We ran PBE+U in VASP on 11 crystals that contain silicon. What came out is the formation energy, volume per atom and net spin moment per atom you see in the table. The mean atomic mass is just the formula, worked out. No calculation needed.

```
crystal	formation energy (eV/atom)	volume per atom (Å³)	net moment per atom (μB)	mean atomic mass (u)
Ca2Co2SiO7 (P-42_1m)	-2.528	13.21	0.0	28
EuIr2SiGe (P4/nmm)	-0.730	18.36	1.4	127
Eu2Zn3Si (Pmc2_1)	-0.337	22.35	2.4	88
Gd2Co3Si5 (Ibam)	-0.737	15.11	1.5	63
BaGdAuSi3 (Fddd)	-0.604	23.17	1.3	96
Rb4NiSi2O7 (P-1)	-2.409	19.42	0.1	41
Li3Ni3SiO8 (P2/m)	-1.849	8.98	0.1	24
Ba3Cr2Si4O14 (C2)	-3.135	13.69	0.3	37
BaEuCuSi3 (Fddd)	-0.453	23.75	0.0	73
Mg3MnSi2O8 (P2_1/c)	-3.063	10.99	0.4	22
Ba3V2Si4O14 (C2)	-3.178	13.91	0.2	37
```

For the formation energy, the two ends are Eu2Zn3Si at -0.337 eV/atom and Ba3V2Si4O14 at -3.178 eV/atom. Now compare the mean atomic mass with the formation energy. A higher mean atomic mass mostly comes with a higher formation energy. Here's an exception. The mean atomic mass of Ba3Cr2Si4O14, 37 u, is higher than the 24 u of Li3Ni3SiO8. Even so, the formation energy of Ba3Cr2Si4O14 is lower: -3.135 eV/atom, where Li3Ni3SiO8 has -1.849 eV/atom. Split the table. The 6 crystals that contain oxygen have a mean formation energy of -2.694 eV/atom. The others have -0.572 eV/atom.